Table of volume per atom and transverse speed of sound for crystals that contain magnesium

The table lists 11 crystals that contain magnesium with their volume per atom and transverse speed of sound. We calculate all values with PET-OMat-S in UPET.

| crystal | structure | volume per atom (Å³) | transverse speed of sound (km/s) |
|---|---|---|---|
| MgMn6Ge3Sn3 | P-6m2 | 16.126 | 2.65 |
| Mg3NiC4 | Immm | 10.777 | 4.59 |
| MgZn2CdSe4 | P-42m | 25.930 | 2.14 |
| MgZnTeSe | Cc | 28.448 | 2.07 |
| MgBe4CdTe6 | P3 | 26.630 | 2.15 |
| MgCdSn2P4 | I-4 | 25.857 | 2.70 |
| Mg3ZnSe4 | P-43m | 26.133 | 2.27 |
| Mg3PbSe4 | Pm-3m | 23.758 | 2.57 |
| MgZnCd2S4 | Pm | 23.864 | 2.31 |
| MgMnTeSe | Pmm2 | 29.519 | 1.76 |
| MgCdTe2 | P3m1 | 35.418 | 1.66 |

Crystals with a higher transverse speed of sound mostly have a smaller volume per atom. Mg3PbSe4 has a transverse speed of sound of 2.57 km/s and a volume per atom of 23.758 Å³. MgCdSn2P4 has a higher transverse speed of sound, 2.70 km/s. Its volume per atom, 25.857 Å³, is nonetheless larger. This pair goes against the trend. The 4 crystals that contain tellurium have a mean transverse speed of sound of 1.91 km/s. The others have a mean of 2.75 km/s.